Using PBE in GPAW 26.7.0, I worked out the volume per atom, band gap and density for 11 crystals of space group R3 that contain oxygen, and these calculated values make up the table below.

| crystal | volume per atom (Å³) | band gap (eV) | density (g/cm³) |
|---|---|---|---|
| LaScBi2O6 | 16.01 | 3.032 | 7.237 |
| YAl2InO6 | 11.24 | 3.275 | 5.226 |
| MgCdGe2O6 | 10.91 | 2.296 | 5.751 |
| MgZnSiSnO6 | 10.57 | 2.728 | 5.224 |
| ZnPdPb2O6 | 13.27 | 0.354 | 8.534 |
| Mn2FeSnO6 | 11.10 | 0.000 | 5.690 |
| ZnCuPb2O6 | 12.61 | 0.000 | 8.421 |
| YScAlInO6 | 12.04 | 3.752 | 5.127 |
| Mg2TiSiO6 | 9.79 | 3.383 | 3.740 |
| Mg2ZrSiO6 | 10.27 | 4.695 | 4.266 |
| Mg2HfSiO6 | 10.32 | 4.790 | 5.650 |

The density ranges from 3.740 g/cm³ for Mg2TiSiO6 up to 8.534 g/cm³ for ZnPdPb2O6. There is a general tendency for the density to be higher where the volume per atom is larger. One exception concerns YScAlInO6 and MgCdGe2O6. The volume per atom is larger for YScAlInO6 (12.04 Å³) than for MgCdGe2O6 (10.91 Å³), while the density of YScAlInO6, at 5.127 g/cm³, is lower than that of MgCdGe2O6, at 5.751 g/cm³. The density equals the mean atomic mass divided by the volume per atom, times 1.6605 when the mass is given in u and the volume in Å³, which gives the answer in g/cm³.